Summary of volume per atom and density for crystals of the CsCl type

For 7 crystals of the CsCl type, the volume per atom and density were calculated with LDA, using ABINIT, and are summarised in the table.

```
crystal  volume per atom (Å³)  density (g/cm³)
BeNi                      8.4             6.72
FeO                       8.7             6.87
ZnAu                     14.8            14.72
VAs                      15.0             6.97
NbRu                     15.2            10.56
KCl                      24.0             2.58
PrHg                     25.7            11.04
```

The largest volume per atom in the table is found for PrHg (25.7 Å³), the smallest for BeNi (8.4 Å³). A clear connection between the density and the volume per atom is not apparent in these data. Density is obtained as the mean atomic mass divided by the volume per atom. With mass in u and volume in Å³, the result is multiplied by 1.6605 to give g/cm³.